Each of the 10 crystals of space group C2 that contain sulfur in the table has its formation energy, lattice parameter c, band gap and volume per atom listed, as calculated with PBE+D3 in CP2K 2026.2.

| crystal | formation energy (eV/atom) | c (Å) | band gap (eV) | volume per atom (Å³) |
|---|---|---|---|---|
| P4S3O3 | −0.768 | 10.003 | 2.03 | 19.33 |
| As4S3O3 | −0.574 | 10.441 | 2.07 | 21.17 |
| Bi4S3O3 | −0.719 | 11.022 | 0.50 | 21.22 |
| Sb4S3O3 | −0.616 | 11.141 | 1.34 | 22.52 |
| Zn6TeSe3S2 | −0.738 | 8.003 | 1.31 | 22.59 |
| Cd3SeS2 | −0.608 | 9.717 | 0.41 | 23.35 |
| Zn6Te2Se3S | −0.649 | 8.186 | 1.14 | 24.18 |
| Hg3SeS2 | −0.196 | 9.633 | 0.77 | 24.83 |
| SiS2 | −0.565 | 8.126 | 2.05 | 25.63 |
| Ag2P2Te5S | 0.016 | 7.441 | 0.00 | 28.28 |

The lattice parameter c and the volume per atom tend to move in opposite directions: a larger lattice parameter c usually comes with a smaller volume per atom. Compare Sb4S3O3 with P4S3O3. With 11.141 Å, Sb4S3O3 has a larger lattice parameter c than P4S3O3 (10.003 Å), and still its volume per atom of 22.52 Å³ is larger than that of P4S3O3, which is 19.33 Å³. Of the crystals in the table, 4 contain oxygen. Their mean volume per atom is 21.06 Å³, and that of the others is 24.81 Å³.